Calculated maximum zone-centre phonon frequency without LO shift, refractive index and elastic constant C44 of crystals that contain arsenic

Calculations with PBE in VASP 6.6.1 have given us the maximum zone-centre phonon frequency without LO shift, refractive index and elastic constant C44 of 8 crystals that contain arsenic, which are set out in the table below.

<table>
<tr><th>crystal</th><th>structure</th><th>max. phonon at Γ, no LO shift (cm⁻¹)</th><th>long-wavelength refractive index</th><th>C44 (GPa)</th></tr>
<tr><td>Al4AsP3</td><td>P-4m2</td><td>451</td><td>2.913</td><td>58.06</td></tr>
<tr><td>AlAsO3</td><td>R3m</td><td>740</td><td>1.987</td><td>23.86</td></tr>
<tr><td>K2Ca2AsP</td><td>P4mm</td><td>234</td><td>2.391</td><td>5.95</td></tr>
<tr><td>BaNbAsO6</td><td>P312</td><td>708</td><td>2.019</td><td>30.87</td></tr>
<tr><td>CaMg2As2</td><td>P-3m1</td><td>269</td><td>3.014</td><td>38.26</td></tr>
<tr><td>BAs</td><td>wurtzite</td><td>685</td><td>3.112</td><td>105.66</td></tr>
<tr><td>Al5As2P3</td><td>I-4m2</td><td>451</td><td>2.948</td><td>56.50</td></tr>
<tr><td>BaMg2As2</td><td>P-3m1</td><td>263</td><td>3.051</td><td>36.83</td></tr>
</table>

Among these crystals, BAs has the highest elastic constant C44, at 105.66 GPa, while K2Ca2AsP has the lowest, at 5.95 GPa. The table suggests that a higher elastic constant C44 goes, more often than not, with a higher refractive index. Against this trend, Al4AsP3 combines a higher elastic constant C44 than BaMg2As2 (58.06 GPa versus 36.83 GPa) with a refractive index that is lower (2.913 versus 3.051).